# Mean nearest-neighbour distance and density of states at the Fermi level across crystals of three elements

For 10 crystals of three elements, the mean nearest-neighbour distance and density of states at the Fermi level were computed at the PBE+D3(BJ) level with CP2K. The table gives the results. No calculation was needed for the mean atomic mass, which follows from the formula.

| crystal | structure | mean nearest-neighbour distance (Å) | DOS at the Fermi level (states/eV per atom) | mean atomic mass (u) |
|---|---|---|---|---|
| Ba2CuS3 | P-6 | 2.48 | 1.6 | 72.40 |
| Ba2CuSe3 | P-6 | 2.61 | 1.6 | 95.85 |
| Ba2CuTe3 | P-6 | 2.80 | 1.5 | 120.17 |
| Mg4CuO5 | I4/m | 2.11 | 0.4 | 24.08 |
| In2AgN | P4/mmm | 2.27 | 0.4 | 87.88 |
| CdGeS2 | I4/mcm | 2.45 | 0.4 | 62.29 |
| In2CdSe4 | I-4m2 | 2.70 | 0.4 | 93.99 |
| Na2AgN | P4/mmm | 2.21 | 0.2 | 41.96 |
| Au2IBr | Amm2 | 2.63 | 0.1 | 150.19 |
| Bi2TeO2 | I4/mmm | 2.58 | 0.0 | 115.51 |

Across the table, the mean nearest-neighbour distance and the density of states at the Fermi level vary without a clear connection. Ba2CuSe3 and Au2IBr have nearly the same mean nearest-neighbour distance, 2.61 Å and 2.63 Å, but clearly different densities of states at the Fermi level, 1.6 states/eV per atom and 0.1 states/eV per atom.